Comparing crystals of space group I-4 by band gaps

The following table holds results for 9 crystals of space group I-4, namely their band gaps. These were computed with r2SCAN in GPAW 26.7.0. The crystal structures used here were relaxed beforehand with PBEsol. No calculation is involved in the mean atomic mass, which is obtained from the formula.

```
crystal     mean atomic mass (u)  band gap (eV)
Al4GaP5                     33.3            1.9
ZrGeSn2O8                   44.1            2.9
AlGaCdS4                    48.2            3.1
Al4SbAs2P                   51.3            1.4
Li2GePbS4                   52.7            1.5
Al2CdSe4                    68.9            2.7
Li2GePbSe4                  76.2            0.9
GaInCu2Se4                  78.4            0.3
Li2GePbTe4                 100.5            0.3
```

In this table, a higher mean atomic mass mostly goes along with a smaller band gap. One exception is AlGaCdS4 compared with Al4GaP5: its mean atomic mass is higher, 48.2 u against 33.3 u, but its band gap of 3.1 eV is larger than the 1.9 eV of Al4GaP5. The series Li2GePbS4 1.5 eV, Li2GePbSe4 0.9 eV, Li2GePbTe4 0.3 eV differs only in one element, taken further down the same group each time. Along it, the band gap decreases at every step. Whether each of these crystals can be made is not something these calculations show, and some exist only on paper.